For 15 films that contain scandium, the electron affinity and minimum direct gap below were calculated with PBEsol in VASP.

| crystal | crystal structure | film | electron affinity (eV) | minimum direct gap (eV) |
|---|---|---|---|---|
| ScAlIn2As4(11-20) | P3m1 | 10.6 Å | 3.910 | 1.2 |
| ScGaN2(100) | Pmn2_1 | 8.3 Å | 2.244 | 2.4 |
| Sc3Al2N5(100) | C2/m | 13.3 Å | 4.597 | 0.3 |
| NaSc2AgO4(010) | C2/m | 8.0 Å | 2.170 | 2.8 |
| ScZnGaO4(11-20) | R3m | 4.9 Å | 3.317 | 2.5 |
| ScAlCu2O4(010) | C2/m | 6.1 Å | 2.571 | 2.0 |
| LaScO3(10-10) | P6_3/mmc | 12.9 Å | 2.420 | 3.1 |
| LuScNi2Sb2(11-20) | R3m | 4.3 Å | 3.425 | 0.3 |
| CsScF4(100) | I-4m2 | 8.1 Å | 1.689 | 6.4 |
| ScAl2GaO6(10-10) | P-3m1 | 5.4 Å | 4.213 | 2.2 |
| YSc3InN5(110) | I4mm | 6.9 Å | 2.733 | 0.8 |
| Ba3Sc2O6(101) | I4/mmm | 8.1 Å | 1.452 | 2.8 |
| Sc3AlN4(100) | I4/mmm | 4.4 Å | 2.698 | 0.8 |
| ScAl2Ga3N6(10-10) | P31m | 9.7 Å | 3.719 | 2.3 |
| Sc5Al5In10As4N16(010) | – | 8 Å, As at the surface | 4.478 | 1.1 |

As a rule, a larger electron affinity goes with a smaller minimum direct gap in this table. One exception: ScAl2GaO6(10-10) has a larger electron affinity than YSc3InN5(110) (4.213 eV against 2.733 eV), while its minimum direct gap is larger (2.2 eV against 0.8 eV). The tendency also fails for ScAl2Ga3N6(10-10) and Sc3AlN4(100). Although the electron affinity of ScAl2Ga3N6(10-10) is larger (3.719 eV against 2.698 eV), its minimum direct gap is larger (2.3 eV against 0.8 eV for Sc3AlN4(100)).